# Calculated distance to the site's neighbours and change in volume per atom of iron-doped crystals

The table below lists the distance to the site's neighbours and change in volume per atom of 10 iron-doped crystals. All values were calculated with PET-OMat-S in UPET 0.3.1.

| crystal | crystal structure | defect | mean distance to neighbours (Å) | change in volume (%) |
|---|---|---|---|---|
| Ru | fcc | Fe-doped, cell of 27 atoms | 2.67 | -0.7 |
| MgSe | zinc blende | Fe-doped, cell of 54 atoms | 2.50 | -0.6 |
| Cr2CdSe4 | spinel | Fe-doped, cell of 28 atoms | 2.48 | -2.1 |
| GaAs | I-4m2 | Fe-doped, +3% biaxial strain in the (001) plane, cell of 32 atoms | 2.42 | -0.6 |
| AlGa5As6 | C222 | Fe-doped, cell of 24 atoms | 2.41 | -0.8 |
| AgGaS2 | I-42d | Fe-doped, cell of 32 atoms | 2.29 | -0.5 |
| Mg4NiO5 | C2/m | Fe-doped, cell of 50 atoms | 2.17 | 0.5 |
| MgZnO2 | Pmn2_1 | Fe-doped, +1% biaxial strain in the (001) plane, cell of 32 atoms | 2.05 | 0.2 |
| Ga2InN3 | P6_3mc | Fe-doped, cell of 36 atoms | 2.04 | 0.2 |
| IrO2 | P4_2/mnm | Fe-doped, cell of 24 atoms | 2.01 | -0.3 |

- In most cases, a larger change in volume per atom goes together with a smaller distance to the site's neighbours.
- One exception: Fe-doped Mg4NiO5 has a larger change in volume per atom than Fe-doped IrO2 (0.5 % against -0.3 %), while the distance to the site's neighbours of Fe-doped Mg4NiO5 is larger (2.17 Å against 2.01 Å).
- The 3 crystals that contain oxygen have a mean distance to the site's neighbours of 2.08 Å. For the others, the mean is 2.40 Å.
- Of the crystals in the table, Fe-doped Ru has the largest distance to the site's neighbours, at 2.67 Å, and Fe-doped IrO2 has the smallest, at 2.01 Å.